# Minimum optical phonon frequency, maximum zone-centre phonon frequency without LO shift and density of crystals of space group Imm2 that contain selenium

We calculate the minimum optical phonon frequency, maximum zone-centre phonon frequency without LO shift and density of 10 crystals of space group Imm2 that contain selenium with PET-OMat-S, using UPET, and collect the results in the table below.

| crystal | min. optical phonon at Γ (cm⁻¹) | max. phonon at Γ, no LO shift (cm⁻¹) | density (g/cm³) |
|---|---|---|---|
| Hg5Te3Se2 | 21.78 | 154.89 | 7.45 |
| Sn2Pb3Te3Se2 | -70.94 | 132.38 | 7.17 |
| BiSbTe2Se | -72.47 | 148.45 | 6.89 |
| Hg3Pb2SeS4 | -30.13 | 235.05 | 6.51 |
| MgSn2Pb2Se5 | -71.52 | 200.55 | 6.48 |
| Cu2GeSe3 | 52.33 | 251.61 | 5.42 |
| Zn3Te2Se | 49.70 | 197.42 | 5.34 |
| Cd3Pb2SeS4 | -31.50 | 252.99 | 5.20 |
| Zn3Pb2SeS4 | -48.33 | 289.27 | 5.20 |
| Al2Se2S | 70.81 | 471.48 | 3.21 |

Of all crystals in the table, Al2Se2S has the highest maximum zone-centre phonon frequency without LO shift (471.48 cm⁻¹) and Sn2Pb3Te3Se2 the lowest (132.38 cm⁻¹). In most cases, a higher density goes together with a lower maximum zone-centre phonon frequency without LO shift. Compare Hg3Pb2SeS4 with Zn3Te2Se: Hg3Pb2SeS4 has the higher density, 6.51 g/cm³ against 5.34 g/cm³, while its maximum zone-centre phonon frequency without LO shift of 235.05 cm⁻¹ is higher than the 197.42 cm⁻¹ of Zn3Te2Se. Going down a group in the series Zn3Pb2SeS4 289.27 cm⁻¹, Cd3Pb2SeS4 252.99 cm⁻¹, Hg3Pb2SeS4 235.05 cm⁻¹, the maximum zone-centre phonon frequency without LO shift decreases at every step. For the 4 crystals that contain sulfur, the mean maximum zone-centre phonon frequency without LO shift is 312.20 cm⁻¹. For all others it is 180.88 cm⁻¹.

Imaginary phonon frequencies appear as negative values below. A structure with such a value is not stable in the form we computed.